## Maximum atomic spin moment and defect formation energy for a set of point defects in crystals that contain indium

Below you will find 10 point defects in crystals that contain indium with their maximum atomic spin moment and defect formation energy, all of them computed with PBEsol in VASP.

\begin{tabular}{lrrrr}
\hline
crystal & crystal structure & defect & max. spin moment of an atom (μB) & defect formation energy (eV) \\
\hline
ScInCo6N2 & P4/mmm & N vacancy, cell of 39 atoms & 0.989 & 0.985 \\
ScIn2Cu3O6 & C2/m & Cu vacancy (site 1 of 2), cell of 35 atoms & 0.126 & 1.200 \\
Al4GaInN6 & Cm & H interstitial, cell of 37 atoms & 0.163 & 2.168 \\
AlGa4InAs6 & P3m1 & Al-on-As antisite (site 3 of 6), cell of 36 atoms & 0.007 & 2.299 \\
GaIn3N4 & P-43m & In vacancy, cell of 31 atoms & 0.419 & 6.211 \\
GaInO3 & Cm & Ga vacancy (4-fold site), cell of 29 atoms & 0.527 & 8.729 \\
ScInN2 & R-3m & Sc vacancy, −2\% biaxial strain in the (0001) plane, cell of 27 atoms & 0.070 & 8.907 \\
Al3Ga2InN6 & Cm & Al vacancy (site 3 of 3), cell of 35 atoms & 0.459 & 9.397 \\
Al2GaInO6 & Cm & Al vacancy (4-fold site), cell of 29 atoms & 0.469 & 12.236 \\
YV2InO8 & I-4 & V vacancy (site 1 of 2), cell of 23 atoms & 0.724 & 15.319 \\
\hline
\end{tabular}

Comparing the maximum atomic spin moment with the defect formation energy, there is no clear relation between them for this set of crystals. Taking the 4 crystals that contain oxygen on their own, their defect formation energy averages 9.371 eV, against 4.995 eV for the rest.

The defects are neutral, and their energies are for atoms exchanged with the pure elements.